Table of density and lattice parameter a for crystals of space group P6_3cm that contain oxygen

The density and lattice parameter a reported here for 7 crystals of space group P6_3cm that contain oxygen are calculated values. I obtained them with PBE, as implemented in VASP, and list them in the table. I obtained the mean atomic mass from the chemical formula alone, not from the calculations.

```
crystal  mean atomic mass (u)  density (g/cm³)  a (Å)
Li8IrO6                    23              3.9  5.610
LaAgO3                     59              6.2  6.865
LuFeO3                     56              7.7  6.048
Li8RhO6                    17              2.9  5.609
YAgO3                      49              5.8  6.486
ScAgO3                     40              5.3  6.204
Li8CoO6                    14              2.4  5.530
```

I find the largest lattice parameter a for LaAgO3 (6.865 Å) and the smallest lattice parameter a for Li8CoO6 (5.530 Å). Crystals with a higher mean atomic mass tend to have a larger lattice parameter a as well, although the trend is not strict. This does not hold for LuFeO3 and YAgO3. Although LuFeO3 has the higher mean atomic mass (56 u against 49 u), its lattice parameter a (6.048 Å) is smaller than that of YAgO3 (6.486 Å). The lattice parameter a increases steadily along the series Li8CoO6 5.530 Å, Li8RhO6 5.609 Å, Li8IrO6 5.610 Å, in which a single element moves down its group. The mean lattice parameter a is 6.518 Å among the 3 crystals that contain silver and 5.699 Å among those that do not.